**Crystals that contain sulfur, calculated effective electron mass and minimum direct gap**

Calculated with optB86b-vdW in VASP 6.6.1: effective electron mass and minimum direct gap for 19 crystals that contain sulfur. Relaxation of the structures was done earlier, with PBE+D3(BJ).

| crystal | electron mass (mₑ) | minimum direct gap (eV) |
|---|---|---|
| Al4Se3S (P3m1) | 0.69 | 2.215 |
| TaReS4 (Pm) | 0.67 | 1.375 |
| MoS2 (R3m) | 0.61 | 1.777 |
| MoSeS (R3m) | 0.59 | 1.649 |
| ZrS2 (CdI2 type) | 0.57 | 1.381 |
| HfS2 (CdI2 type) | 0.55 | 1.764 |
| WMoSe2S2 (P3m1) | 0.55 | 1.456 |
| PtSnS4 (P2/m) | 0.53 | 1.053 |
| WSeS (R3m) | 0.49 | 1.817 |
| ZrHf3Se2S6 (Pm) | 0.47 | 0.649 |
| SnS2 (CdI2 type) | 0.38 | 1.631 |
| Bi4Te3S3 (Cm) | 0.29 | 0.440 |
| YBiSe2S (R3m) | 0.27 | 1.179 |
| BiSbTe2S (R3m) | 0.22 | 0.497 |
| Ga3InSe2S2 (P3m1) | 0.13 | 0.911 |
| Ga4Se3S (P3m1) | 0.12 | 0.829 |
| Ga3InSe3S (P3m1) | 0.11 | 0.682 |
| In2SeS (P-3m1) | 0.09 | 0.510 |
| In4Se3S (P3m1) | 0.07 | 0.319 |

A larger minimum direct gap generally goes with a larger effective electron mass here, though not in every case. WSeS and TaReS4 go against this: WSeS has the larger minimum direct gap (1.817 eV against 1.375 eV) but the smaller effective electron mass (0.49 mₑ against 0.67 mₑ). Effective electron mass decreases steadily down the group (Al4Se3S 0.69 mₑ, Ga4Se3S 0.12 mₑ, In4Se3S 0.07 mₑ). Effective electron mass is largest for Al4Se3S (0.69 mₑ) and smallest for In4Se3S (0.07 mₑ).